### Palladium-doped crystals compared by distance to the site's neighbours, substitution energy and change in volume per atom

The table below holds calculated values of distance to the site's neighbours, substitution energy and change in volume per atom for 12 palladium-doped crystals. All of them come from PET-OMat-S runs in UPET.

```
crystal,crystal structure,defect,mean distance to neighbours (Å),substitution energy (eV),change in volume (%)
Ni23B6,Fm-3m,"Pd-doped, cell of 29 atoms",2.469,-0.24,1.23
CoCuSi4,R-3m,"Pd-doped, cell of 24 atoms",2.462,-1.15,1.22
RuGe,CsCl type,"Pd-doped, cell of 32 atoms",2.687,0.38,0.85
LiNbO3,R3c,"Pd-doped, cell of 70 atoms",2.239,4.71,0.83
GaCuTe2,R3m,"Pd-doped, cell of 28 atoms",2.635,0.01,0.72
BaPtSi3,I4mm,"Pd-doped, cell of 25 atoms",2.524,0.62,0.22
Li4RhH4,I4/m,"Pd-doped, cell of 36 atoms",1.849,0.43,0.15
AgPt3,Cu3Au type,"Pd-doped, cell of 32 atoms",2.828,-0.13,-0.05
AlPt3,I4/mcm,"Pd-doped, cell of 32 atoms",2.777,0.09,-0.07
Pt3Rh,P4/mmm,"Pd-doped, +2.4% biaxial strain in the (001) plane, cell of 32 atoms",2.786,0.01,-0.09
Ti,hcp,"Pd-doped, cell of 36 atoms",2.899,-0.85,-0.45
PbSe,rock salt,"Pd-doped, cell of 32 atoms",2.794,1.86,-2.83
```

The distance to the site's neighbours ranges from 1.849 Å for Pd-doped Li4RhH4 to 2.899 Å for Pd-doped Ti. The table shows a tendency for the distance to the site's neighbours to decrease as the change in volume per atom increases. Pd-doped RuGe breaks the pattern relative to Pd-doped Li4RhH4. Its change in volume per atom is larger (0.85 % against 0.15 %), and still its distance to the site's neighbours is larger (2.687 Å against 1.849 Å).

We treat the defects as neutral and take the pure elements as the source and sink of exchanged atoms.